Crystals of two elements: Fermi velocity and volume per atom

Listed below are the Fermi velocity and volume per atom of 8 crystals of two elements. All values were obtained from PBE calculations in VASP.

| crystal | mean Fermi velocity (×10⁵ m/s) | volume per atom (Å³) |
|---|---|---|
| AlGa (P4/mmm) | 14.59 | 17.4 |
| Si3Sn (Fm-3m) | 11.32 | 18.3 |
| AgPt (WC type) | 8.31 | 16.5 |
| WMo (P2_1/m) | 7.15 | 16.0 |
| PdC (rock salt) | 5.84 | 10.8 |
| IrRu (Pmmn) | 5.06 | 14.1 |
| AlPd3 (Cu3Au type) | 3.41 | 14.9 |
| Ti3Mn (Cmmm) | 2.24 | 15.3 |

Among the listed crystals, the volume per atom is largest for Si3Sn (18.3 Å³) and smallest for PdC (10.8 Å³). The Fermi velocity tends to increase with the volume per atom: crystals whose volume per atom is larger mostly have a higher Fermi velocity. Compared with PdC, Ti3Mn has a larger volume per atom (15.3 Å³ against 10.8 Å³) and nevertheless a lower Fermi velocity (2.24 ×10⁵ m/s against 5.84 ×10⁵ m/s).